Calculations with PBE in GPAW 26.7.0 provided the maximum atomic spin moment, Fermi velocity and density of states near the Fermi level of the 6 crystals of space group Cmmm listed here. Structural relaxation was done separately, with PBEsol, before these calculations.

| crystal | max. spin moment of an atom (μB) | mean Fermi velocity (×10⁵ m/s) | DOS within 0.2 eV of the Fermi level (states/eV per atom) |
|---|---|---|---|
| MnAg3 | 3.743 | 5.33 | 0.47 |
| MnZn3 | 2.654 | 4.07 | 0.60 |
| Co2NiRu | 1.325 | 2.93 | 1.38 |
| Co3Pd | 1.792 | 2.87 | 1.16 |
| Ni3Pt | 0.803 | 2.49 | 1.53 |
| Ni3Cu | 0.524 | 2.36 | 1.28 |

The maximum atomic spin moment and the Fermi velocity tend to rise together: a larger maximum atomic spin moment usually comes with a higher Fermi velocity. The tendency fails for Co3Pd and Co2NiRu. Although Co3Pd has the larger maximum atomic spin moment, 1.792 μB against 1.325 μB, its Fermi velocity of 2.87 ×10⁵ m/s is lower than the 2.93 ×10⁵ m/s of Co2NiRu.

Among these crystals, the maximum atomic spin moment is largest for MnAg3, at 3.743 μB, and smallest for Ni3Cu, at 0.524 μB. Crystals that contain nickel, 3 in this table, reach a mean maximum atomic spin moment of 0.884 μB. The remaining crystals have a mean of 2.730 μB.